For 10 crystals of three elements the density of states near the Fermi level, density and mean nearest-neighbour distance were computed with r2SCAN, using the unnamed plane-wave code, and the results are listed below. Unlike the other columns, the mean atomic mass does not depend on the calculations. It is given by the formula.

```
crystal	DOS within 0.2 eV of the Fermi level (states/eV per atom)	mean atomic mass (u)	density (g/cm³)	mean nearest-neighbour distance (Å)
GaInTe3 (R32)	0.138	113.47	6.2	2.8548
SiGeSn2 (R3m)	0.138	84.53	5.0	2.5914
VWO5 (Amm2)	0.195	44.97	6.0	1.8627
MgTl2As2 (R-3m)	0.211	116.58	7.3	2.8057
Ta5NbC3 (P31m)	0.241	114.85	13.8	2.1861
Al2NiPt (I4/mmm)	0.398	76.93	9.7	2.5242
NbGaN2 (P3m1)	0.398	47.66	6.3	1.9852
Nb2CN (P-6m2)	0.401	52.96	8.0	2.1959
Ta2SiC (P4/mmm)	0.427	100.50	11.9	2.4045
VWC (I-4m2)	0.659	82.26	11.6	2.0088
```

The mean atomic mass and the mean nearest-neighbour distance broadly move together here. A higher mean atomic mass usually means a larger mean nearest-neighbour distance, though not in every case. An example that does not fit is Ta5NbC3 against SiGeSn2: 114.85 u against 84.53 u in mean atomic mass, but 2.1861 Å against 2.5914 Å in mean nearest-neighbour distance, so the mean nearest-neighbour distance of Ta5NbC3 is smaller. Nb2CN and VWC break the pattern as well. Although VWC has the higher mean atomic mass (82.26 u, compared with 52.96 u for Nb2CN), its mean nearest-neighbour distance of 2.0088 Å is smaller than the 2.1959 Å of Nb2CN. Of all the entries, GaInTe3 comes out with the largest mean nearest-neighbour distance (2.8548 Å) and VWO5 with the smallest (1.8627 Å).